Crystals of three elements compared by volume per atom, refractive index and formation energy

Listed here are 6 crystals of three elements together with their volume per atom, refractive index and formation energy, each obtained from a PBE calculation in VASP.

```
crystal	volume per atom (Å³)	long-wavelength refractive index	formation energy (eV/atom)
Na3PS4 (P-42_1c)	21.9	2.02	-0.888
BaMg2As2 (P-3m1)	27.5	3.05	-0.948
YAl2N3 (P-3m1)	10.5	2.76	-1.153
KBiO2 (R-3m)	18.0	2.31	-1.306
SiGeO4 (I4_1md)	9.0	1.98	-2.078
SrSnO3 (Imma)	13.8	2.13	-2.218
```

Crystals with a higher formation energy tend to have a larger volume per atom as well, though the trend is not strict. Among the crystals that break the pattern are Na3PS4 and BaMg2As2, where a higher formation energy for Na3PS4 (-0.888 eV/atom against -0.948 eV/atom) goes with a smaller volume per atom (21.9 Å³ against 27.5 Å³). The formation energy ranges from -2.218 eV/atom for SrSnO3 to -0.888 eV/atom for Na3PS4.